Densities of states near the Fermi level for a set of crystals of two elements

We calculated the densities of states near the Fermi level for 11 crystals of two elements and collected the results in the table below. The method was AM05, and the program was Elk 10.4.9. We did not relax the structures in this step. They had already been relaxed with r2SCAN. The mean atomic mass depended only on the formula, so it was not part of the calculated results.

| crystal | mean atomic mass (u) | DOS within 0.2 eV of the Fermi level (states/eV per atom) |
|---|---|---|
| CaSn3 (Cu3Au type) | 99.1 | 0.31 |
| ZrMo2 (cubic Laves) | 94.4 | 0.56 |
| HfB (rock salt) | 94.7 | 0.55 |
| Al2Ni (CdI2 type) | 37.6 | 0.42 |
| CoSi2 (fluorite) | 38.4 | 0.34 |
| TiS (NiAs type) | 40.0 | 0.65 |
| TiMo2 (cubic Laves) | 79.9 | 0.58 |
| HfC (rock salt) | 95.3 | 0.15 |
| CdCu (CsCl type) | 88.0 | 0.26 |
| MgCd (CsCl type) | 68.4 | 0.34 |
| PdTe (wurtzite) | 117.0 | 0.85 |

We also compared the mean atomic mass with the density of states near the Fermi level, but in this table the two showed no clear relation.